Calculated maximum shift of a host atom and outward shift of the neighbours are given for 11 point defects in crystals that contain silicon, using PBEsol as implemented in Quantum ESPRESSO 7.5.

| crystal | crystal structure | defect | max. shift of a host atom (Å) | mean outward shift of neighbours (Å) |
|---|---|---|---|---|
| Si7Ge3 | R3m | Si vacancy (site 4 of 7), cell of 39 atoms | 1.53 | −0.5 |
| Si2GeN4 | Pm | N vacancy (site 1 of 8), cell of 27 atoms | 0.43 | −0.1 |
| MgSiN2 | I-42d | Mg-on-Si antisite, cell of 32 atoms | 0.26 | 0.3 |
| SiGe5N8 | F-43m | Ge vacancy (4-fold site), cell of 27 atoms | 0.21 | 0.2 |
| Si3N4 | P31c | N vacancy (site 1 of 4), cell of 27 atoms | 0.20 | −0.1 |
| Si3Ge3N8 | P-6 | Ge vacancy, cell of 27 atoms | 0.18 | 0.0 |
| Cr6InSi | Pm-3 | In vacancy, cell of 31 atoms | 0.16 | −0.2 |
| Ti2SiGe | Pmmm | Ti vacancy (site 2 of 2), cell of 31 atoms | 0.13 | −0.1 |
| Ge2SiN4 | Pm | N vacancy (site 6 of 8), cell of 27 atoms | 0.12 | −0.1 |
| Si5GeN8 | I-4 | Ge-on-Si antisite (site 1 of 2), cell of 28 atoms | 0.09 | 0.1 |
| CoSi | P2_13 | Co vacancy, cell of 31 atoms | 0.09 | 0.0 |

Within this table, outward shift of the neighbours gives little indication of maximum shift of a host atom.